### Crystals of space group P2: lattice parameter c, volume per atom and lattice parameter b

The table below lists the lattice parameter c, volume per atom and lattice parameter b of 12 crystals of space group P2, all calculated with LDA in VASP.

| crystal | c (Å) | volume per atom (Å³) | b (Å) |
|---|---|---|---|
| GaSiGeO6 | 5.286 | 16.052 | 5.926 |
| YScTa2O8 | 5.129 | 11.596 | 5.482 |
| Sc2TaNbO8 | 5.051 | 11.289 | 5.615 |
| Hf2TiSnO8 | 5.832 | 12.965 | 5.498 |
| LaYTa2O8 | 5.344 | 12.534 | 5.487 |
| Hf2Ti2CN | 5.451 | 13.891 | 6.063 |
| LuYTa2O8 | 5.205 | 11.502 | 5.303 |
| WSiGeO6 | 5.164 | 15.532 | 6.412 |
| HfSiGeO6 | 5.578 | 17.689 | 6.069 |
| SiSnPbO6 | 5.638 | 19.215 | 6.202 |
| SiGe2Sn | 3.904 | 19.304 | 7.345 |
| CdCuW2O8 | 4.955 | 11.318 | 5.778 |

On the whole, the volume per atom is larger where the lattice parameter b is larger. This is a tendency, not a strict law. Exceptions exist, and Sc2TaNbO8 and YScTa2O8 provide one. Although Sc2TaNbO8 has the larger lattice parameter b of the two, 5.615 Å against 5.482 Å, its volume per atom of 11.289 Å³ is smaller than that of YScTa2O8, 11.596 Å³. Of all the crystals in the table, SiGe2Sn has the largest volume per atom, 19.304 Å³, and Sc2TaNbO8 the smallest, 11.289 Å³.